### Crystals of space group R3m: calculated band gaps

We computed the band gaps of 18 crystals of space group R3m with PBE0 in VASP. The values are listed below. We did not relax the structures again. They had already been relaxed with PBE. The mean atomic mass in the table is not a result of the calculations. It follows directly from the chemical formula.

```
crystal      mean atomic mass (u)  band gap (eV)
Ge2SiN4                     32.77          3.869
Al2AsP                      39.96          2.783
ZnGeN2                      41.51          1.026
K2TaNbO6                    44.80          4.322
Ge2SnN4                     45.71          2.622
Ba4Ti3SnO12                 50.18          5.098
Ga2AsP                      61.34          2.297
Zn4HgS5                     62.24          2.517
ZrTiPb2O6                   64.95          4.957
AgSbS2                      73.44          1.621
Al5BiSb4                    83.09          1.937
AlInSbAs                    84.62          1.261
RbK3Te4Se                   88.01          1.858
ZnHgTeS                    106.41          1.128
GaInSb2                    107.02          0.280
Cd5Te3Se2                  110.28          1.553
Hg5Te3Se2                  154.37          0.166
BiSb                       165.37          0.647
```

Of all entries, Ba4Ti3SnO12 shows the largest band gap, at 5.098 eV, while Hg5Te3Se2 shows the smallest band gap, at 0.166 eV. Looking down the table, one sees that the mean atomic mass mostly runs opposite to the band gap: crystals with a larger band gap usually have a lower mean atomic mass. ZrTiPb2O6 is an exception to this trend: its band gap is larger than that of ZnGeN2 (4.957 eV against 1.026 eV), yet its mean atomic mass is higher (64.95 u against 41.51 u). The 3 crystals that contain oxygen have a mean band gap of 4.792 eV, compared with 1.704 eV for the remaining crystals.